## Computed volume per atom and density for crystals of space group Pm

The volume per atom and density of the 6 crystals of space group Pm in the following table are calculated values, obtained with PBEsol as implemented in SIESTA 5.4.2. The mean atomic mass listed in the table is not a result of the calculations but follows directly from the chemical formula.

| crystal | volume per atom (Å³) | density (g/cm³) | mean atomic mass (u) |
|---|---|---|---|
| Si7Ge | 20.58 | 2.72 | 33.7 |
| Ni2PdPtSi4 | 13.36 | 8.25 | 66.4 |
| Ta4W2CN5 | 11.13 | 14.58 | 97.8 |
| Si7Pb | 22.20 | 3.78 | 50.5 |
| Ag3Au3Sn2 | 18.56 | 12.88 | 144.0 |
| Si7Sn | 21.80 | 3.00 | 39.4 |

- There is a general tendency for the volume per atom to be smaller in crystals whose density is higher.
- Si7Pb and Si7Ge go against this: Si7Pb has the higher density of the two (3.78 g/cm³ against 2.72 g/cm³), yet its volume per atom is larger (22.20 Å³ against 20.58 Å³).
- The higher density of Si7Pb compared with Si7Ge, despite its larger volume per atom, follows from its heavier atoms: the mean atomic mass is 50.5 u for Si7Pb and 33.7 u for Si7Ge. Since density is mean atomic mass over volume per atom, the heavier atoms outweigh the extra room they take up.